We computed the phonon-limited resistivity at 300 K, density and electron–phonon coupling constant of 8 crystals of space group Pm-3m at the r2SCAN level in the unnamed code, and the table gathers the values.

\begin{tabular}{lrrr}
\hline
crystal & resistivity from phonons at 300 K (μΩ cm) & density (g/cm³) & electron–phonon coupling λ \\
\hline
La3ZrO & 54.4 & 6.591 & 0.7 \\
Sc3AlO & 31.7 & 3.536 & 0.4 \\
Y3AlO & 31.1 & 4.892 & 0.4 \\
Y3InO & 31.0 & 6.077 & 0.4 \\
La3AlO & 22.8 & 5.967 & 0.3 \\
Hf3TiN4 & 22.5 & 11.896 & 1.1 \\
Hf4BN3 & 20.7 & 13.157 & 0.6 \\
Mg3InC & 10.0 & 3.724 & 0.3 \\
\hline
\end{tabular}

The density ranges from 3.536 g/cm³ for Sc3AlO to 13.157 g/cm³ for Hf4BN3. Crystals with a higher density tend to have a larger electron–phonon coupling constant as well, though not necessarily without exceptions. One departure concerns La3AlO and Sc3AlO. With 5.967 g/cm³, La3AlO has a higher density than Sc3AlO with 3.536 g/cm³, but its electron–phonon coupling constant is smaller: 0.3 compared with 0.4.